## Surface energy and band gap for a set of films that contain fluorine

For 7 films that contain fluorine, the surface energy and band gap given here were calculated with PBEsol+D3, using SIESTA.

| crystal | crystal structure | film | surface energy (J/m²) | band gap (eV) |
|---|---|---|---|---|
| NaAsF6(001) | Fm-3m | 12.1 Å | 0.171 | 4.616 |
| Sn2IF3(110) | Cmcm | 4.1 Å | 0.291 | 2.898 |
| BaIF(100) | P4/nmm | 6.9 Å | 0.553 | 3.772 |
| ZnF2(110) | rutile | 13.6 Å | 0.818 | 3.392 |
| CaCdF4(100) | Pmmn | 5.8 Å | 0.907 | 3.773 |
| MgF2(100) | rutile | 7.0 Å | 1.020 | 6.314 |
| Li4NF(001) | I4_1/a | 7.4 Å | 1.196 | 1.175 |

Of all entries, the surface energy is highest for Li4NF(001) and lowest for NaAsF6(001), the values being 1.196 J/m² and 0.171 J/m² respectively. The values of the band gap and of the surface energy appear largely unrelated in the present selection.